### Table of density and lattice parameter a for crystals with the antifluorite structure

This data set lists the density and lattice parameter a of 12 crystals with the antifluorite structure. All values were calculated with LDA in CP2K 2026.2.

```
crystal  density (g/cm³)  a (Å)
Cu2O               7.488  5.025
Al2Co              4.402  5.544
Al2Mo              4.715  5.955
Ca2C               2.634  6.148
In2Cu              8.147  6.206
Sn2C               6.931  6.206
Ag2Sn              8.673  6.351
Si2Sn              4.402  6.414
Mg2Cd              3.665  6.633
Mg2Sn              3.689  6.704
Mg2Pb              5.440  6.785
In2Sn              6.657  7.031
```

In2Sn has the largest lattice parameter a of all entries, at 7.031 Å. At the other end is Cu2O, with 5.025 Å. The density of a crystal here gives little indication of its lattice parameter a.